### Data on point defects in crystals that contain aluminium: maximum shift of a host atom and defect formation energy

The maximum shift of a host atom and defect formation energy of the 10 point defects in crystals that contain aluminium in the following table are calculated values, obtained with PBEsol as implemented in VASP.

```json
[
  {"crystal": "AlInHgTe4", "crystal structure": "I-4", "defect": "Te-on-In antisite, cell of 35 atoms", "max. shift of a host atom (Å)": 0.3, "defect formation energy (eV)": 2.208},
  {"crystal": "Ta3Al5", "crystal structure": "P4/mmm", "defect": "Al vacancy (next to 8 Al and 4 Ta), cell of 31 atoms", "max. shift of a host atom (Å)": 0.1, "defect formation energy (eV)": 1.191},
  {"crystal": "Al4Sb3As", "crystal structure": "I-42m", "defect": "Sb-on-Al antisite, cell of 32 atoms", "max. shift of a host atom (Å)": 0.5, "defect formation energy (eV)": 1.758},
  {"crystal": "LaYAl2O6", "crystal structure": "Imm2", "defect": "Y vacancy, cell of 39 atoms", "max. shift of a host atom (Å)": 0.3, "defect formation energy (eV)": 12.264},
  {"crystal": "Al5Sb3As2", "crystal structure": "I-4m2", "defect": "Sb interstitial, cell of 31 atoms", "max. shift of a host atom (Å)": 1.8, "defect formation energy (eV)": 3.087},
  {"crystal": "Al3As2P", "crystal structure": "Cc", "defect": "As vacancy (site 1 of 2), cell of 35 atoms", "max. shift of a host atom (Å)": 0.6, "defect formation energy (eV)": 3.887},
  {"crystal": "Al7GaN8", "crystal structure": "Pmm2", "defect": "Al vacancy (site 2 of 5), cell of 31 atoms", "max. shift of a host atom (Å)": 0.2, "defect formation energy (eV)": 9.421},
  {"crystal": "Al3InO6", "crystal structure": "R3", "defect": "O vacancy (4-fold site), cell of 39 atoms", "max. shift of a host atom (Å)": 0.5, "defect formation energy (eV)": 4.786},
  {"crystal": "Al2InSb3", "crystal structure": "I-4m2", "defect": "Al vacancy, cell of 29 atoms", "max. shift of a host atom (Å)": 0.4, "defect formation energy (eV)": 2.429},
  {"crystal": "Al5InN6", "crystal structure": "P2/m", "defect": "Al vacancy (site 2 of 3), cell of 23 atoms", "max. shift of a host atom (Å)": 0.2, "defect formation energy (eV)": 7.160}
]
```

No evident connection between the maximum shift of a host atom and the defect formation energy emerges from these data. Each defect is taken as neutral, and its energy is referred to the pure elements as the source and sink of atoms.